**Summary: formation energy and minimum direct gap of crystals of space group P4/mmm**

The table lists the formation energy and minimum direct gap of 7 crystals of space group P4/mmm, which I calculated with PBEsol in VASP 6.6.1.

```
crystal,formation energy (eV/atom),minimum direct gap (eV)
ScTaGe2O6,-2.084,1.452
CsLiPb2Br6,-1.168,1.500
Ba3HfSn2O9,-2.742,1.855
BaNb2O6,-2.941,1.934
La2ScInO6,-2.870,2.270
Ca2TiGeO6,-2.785,2.467
BaSrLi2F6,-3.510,6.609
```

Crystals with a larger minimum direct gap mostly have a lower formation energy. One exception is Ca2TiGeO6: its minimum direct gap is larger than that of BaNb2O6 (2.467 eV against 1.934 eV), yet its formation energy is higher (−2.785 eV/atom against −2.941 eV/atom). The minimum direct gap ranges from 1.452 eV for ScTaGe2O6 to 6.609 eV for BaSrLi2F6. The 3 crystals that contain barium have a mean minimum direct gap of 3.466 eV, the others one of 1.922 eV.